We calculated the minimum optical phonon frequency and longitudinal speed of sound of 10 crystals that contain copper with HSE06 in the unnamed code, and the table summarizes the results.

| crystal | structure | min. optical phonon at Γ (cm⁻¹) | longitudinal speed of sound (km/s) |
|---|---|---|---|
| TiAl5Cu | P4/mmm | 147.6 | 6.64 |
| Zr3Al3NiCu2 | P-62m | 144.1 | 6.22 |
| TaCu2 | P6/mmm | 99.3 | 4.84 |
| Sr2NiCuP2 | P-6m2 | 93.8 | 5.20 |
| AlNiCuIr | Pmmm | 88.3 | 5.36 |
| NiCuPd4Sn2 | Pmmm | 81.0 | 4.58 |
| BeCu3Te4 | P-43m | 63.3 | 3.48 |
| SrZnCuGe2 | I-4m2 | 62.3 | 4.67 |
| La2CuPd | P4/mmm | 47.3 | 3.34 |
| SrCuAuGe2 | I-4m2 | 40.5 | 4.04 |

The minimum optical phonon frequency and the longitudinal speed of sound tend to go together in this table: a higher minimum optical phonon frequency usually comes with a higher longitudinal speed of sound. TaCu2 and AlNiCuIr go against this trend. TaCu2 has the higher minimum optical phonon frequency of the two (99.3 cm⁻¹ against 88.3 cm⁻¹), yet its longitudinal speed of sound (4.84 km/s) is lower than that of AlNiCuIr (5.36 km/s). The 3 crystals that contain aluminium have a mean longitudinal speed of sound of 6.07 km/s, compared with 4.31 km/s for the others. The longitudinal speed of sound is highest for TiAl5Cu (6.64 km/s) and lowest for La2CuPd (3.34 km/s). These results do not establish that every crystal listed can be made. Some exist only as computed structures.